### Calculated shear modulus, Poisson's ratio, transverse speed of sound and density for crystals that contain nitrogen

The table lists shear modulus, Poisson's ratio, transverse speed of sound and density for 16 crystals that contain nitrogen, calculated with PBEsol in the unnamed code. These results do not tell whether every crystal here can be made, and some exist only on paper.

```
crystal       structure  shear modulus (GPa)  Poisson's ratio  transverse speed of sound (km/s)  density (g/cm³)
Zr2NbCN2          P-3m1                174.2            0.241                             4.818             7.51
Sc3GaInN5          Imm2                116.9            0.261                             4.483             5.82
ScAl2GaN4            Pm                 80.6            0.305                             4.473             4.03
ZrHf2TiC2N2      P4/mmm                196.0            0.199                             4.445             9.92
Nb4C3N             Fmm2                148.7            0.286                             4.352             7.85
ScAlN2             P3m1                 64.0            0.329                             4.346             3.39
Zr4AsN3           Pm-3m                117.8            0.258                             4.058             7.16
ZrHf2TiN4          C2/m                167.0            0.246                             4.013            10.37
TaWCN             P-6m2                246.9            0.227                             4.003            15.41
Ca2LiMg2B3N6       Fmmm                 41.5            0.316                             3.937             2.68
YAl2InN4          P-42m                 54.8            0.342                             3.346             4.90
Hf3InN4           Pm-3m                117.3            0.288                             3.079            12.38
Ga2In5N7            R3m                 59.2            0.320                             2.967             6.73
ZrCdN2             P3m1                 58.4            0.351                             2.874             7.06
ZnCdC2N4          P-3m1                 24.7            0.394                             2.324             4.57
Nb2Ag2N3F3           C2                 20.5            0.411                             1.773             6.52
```

The highest Poisson's ratio belongs to Nb2Ag2N3F3 (0.411), the lowest Poisson's ratio to ZrHf2TiC2N2 (0.199). Shear modulus tends to be lower where Poisson's ratio is higher. ScAlN2 and Ca2LiMg2B3N6 go against this: ScAlN2 has the higher Poisson's ratio (0.329 against 0.316) but the higher shear modulus (64.0 GPa against 41.5 GPa). Poisson's ratio averages 0.244 over the 3 crystals that contain hafnium and 0.311 over the remaining ones.